In this example we look at 9 films that contain caesium. For each of them the table gives the ionisation energy, band gap and electron affinity, all calculated with LDA using CP2K. For these calculations we started from crystal structures that had been relaxed with PBE.

| crystal | crystal structure | film | ionisation energy (eV) | band gap (eV) | electron affinity (eV) |
|---|---|---|---|---|---|
| Cs2SnI6(111) | Fm-3m | 20.9 Å | 5.894 | 0.2 | 5.728 |
| Cs2SnCl6(111) | Fm-3m | 6.2 Å | 6.973 | 2.7 | 4.290 |
| Cs2CaZnBr6(110) | Fm-3m | 15.7 Å | 6.675 | 2.5 | 4.181 |
| Cs2Rb2Se3S3(010) | Cm | 11.9 Å | 4.449 | 0.9 | 3.566 |
| Cs2KScCl6(110) | Fm-3m | 11.7 Å | 6.724 | 3.5 | 3.201 |
| CsRbGeF6(110) | F-43m | 6.4 Å | 8.290 | 5.9 | 2.416 |
| CsTlICl(110) | P4mm | 3.5 Å | 5.112 | 2.8 | 2.296 |
| Cs2HgO2(110) | I4/mmm | 6.4 Å | 3.670 | 2.0 | 1.703 |
| Cs6IClO2(11-20) | P-6m2 | 12.2 Å | 2.272 | 0.8 | 1.426 |

There is a clear trend between the ionisation energy and the band gap. On the whole, the crystals with a higher ionisation energy also show a larger band gap. An exception can be found in Cs2SnI6(111) and Cs2HgO2(110). With 5.894 eV, Cs2SnI6(111) has a higher ionisation energy than Cs2HgO2(110) with 3.670 eV, yet its band gap (0.2 eV) is smaller than the band gap of Cs2HgO2(110) (2.0 eV). If we sort the table by ionisation energy, CsRbGeF6(110) comes out on top with 8.290 eV, and Cs6IClO2(11-20) sits at the bottom with 2.272 eV.